**Results for films that contain oxygen: mean nearest-neighbour distance and surface energy**

The table lists 10 films that contain oxygen with their mean nearest-neighbour distance and surface energy. We calculated these values with SevenNet-0, using SevenNet 0.13.0.

\begin{tabular}{lrrrr}
\hline
crystal & crystal structure & film & mean nearest-neighbour distance (Å) & surface energy (J/m²) \\
\hline
ZrO2(100) & Pca2\_1 & 8.0 Å & 2.04 & 1.0 \\
TiZnO3(11-20) & R-3 & 10.1 Å & 1.90 & 1.0 \\
Mg3Zn2O5(100) & C2/m & 8.6 Å & 2.01 & 2.3 \\
Sr2TiO4(100) & I4/mmm & 3.9 Å & 2.06 & 0.7 \\
Al2Si2O7(001) & C2/c & 4.4 Å & 1.64 & 1.3 \\
HfNb2O6(001) & P4\_2/mnm & 17.9 Å & 2.02 & 1.0 \\
ThZrTiO6(010) & Cm & 3.9 Å & 1.95 & 0.7 \\
Ba2PbO4(001) & I4/mmm & 6.6 Å & 2.39 & 0.5 \\
LaCuSeO(100) & P4/nmm & 6.1 Å & 2.35 & 0.7 \\
VO2(001) & P4\_2/mnm & 4.3 Å & 1.81 & 1.4 \\
\hline
\end{tabular}

We observe an inverse trend between the surface energy and the mean nearest-neighbour distance. Exceptions may occur. The trend does not hold for ZrO2(100) and ThZrTiO6(010). ZrO2(100) has a surface energy of 1.0 J/m², which is higher than the 0.7 J/m² of ThZrTiO6(010). Its mean nearest-neighbour distance of 2.04 Å is still larger than the 1.95 Å of ThZrTiO6(010). Ba2PbO4(001) has the largest mean nearest-neighbour distance in the table, at 2.39 Å. Al2Si2O7(001) has the smallest, at 1.64 Å.